### Minimum direct gaps in a set of crystals that contain beryllium

Using the unnamed code with HSEsol, we calculated the minimum direct gaps for 6 crystals that contain beryllium. The table shows what came out. The crystal structures had been relaxed with PBEsol before these calculations. We list the mean atomic mass for reference. It is worked out from the formula, not from the calculations.

```
crystal     structure  mean atomic mass (u)  minimum direct gap (eV)
BeSnP2          I-42d                    47                     1.60
BeCuN          P2_1/c                    29                     2.19
BeAgN          P2_1/c                    44                     2.23
KBeN             Cmce                    21                     2.78
Zn3Be2SeS4        R3m                    42                     3.19
LiBeN          P2_1/c                    10                     4.08
```

- The mean atomic mass and the minimum direct gap mostly move in opposite directions here.
- BeAgN and BeCuN go against this. Although BeAgN has the higher mean atomic mass of the two, 44 u against 29 u, its minimum direct gap is larger, 2.23 eV against 2.19 eV.
- The minimum direct gap spans from 1.60 eV for BeSnP2 to 4.08 eV for LiBeN.